## Change in volume per atom and distance to the site's neighbours of point defects in crystals that contain indium, as calculated

What you see in the table are the change in volume per atom and distance to the site's neighbours of 11 point defects in crystals that contain indium, calculated with PET-OMat-S using UPET.

```
crystal      crystal structure                      defect  change in volume (%)  mean distance to neighbours (Å)
InBF4                     Pnma   S-doped, cell of 24 atoms                   5.8                             1.95
InAs               zinc blende                      25% Pb                   5.4                             2.81
Sc2AlInO6                   R3  Er-doped, cell of 40 atoms                   1.1                             2.25
In                         bcc  Pb-doped, cell of 32 atoms                   0.9                             3.37
GaIn4P5                    R3m                    6.67% Si                   0.4                             2.51
LaIn3               Cu3Au type                    16.7% Sb                   0.3                             3.39
Ga2In4SbAs5               P3m1                    6.67% Si                  -0.5                             2.54
AlGa2In3Sb6                 Cm  Hg-doped, cell of 24 atoms                  -0.6                             2.81
Al3GaIn2N6                P3m1  Si-doped, cell of 36 atoms                  -0.7                             1.83
NaInSe2                   R-3m                    14.3% Ti                  -1.4                             2.65
Ga5In3N8                  P3m1                    16.7% Zn                  -1.8                             2.04
```

If you look for a relation between the change in volume per atom and the distance to the site's neighbours here, you won't find a clear one. If you scan the distance to the site's neighbours column, the top value belongs to LaIn3 with 16.7% Sb with 3.39 Å and the bottom value to Si-doped Al3GaIn2N6 with 1.83 Å.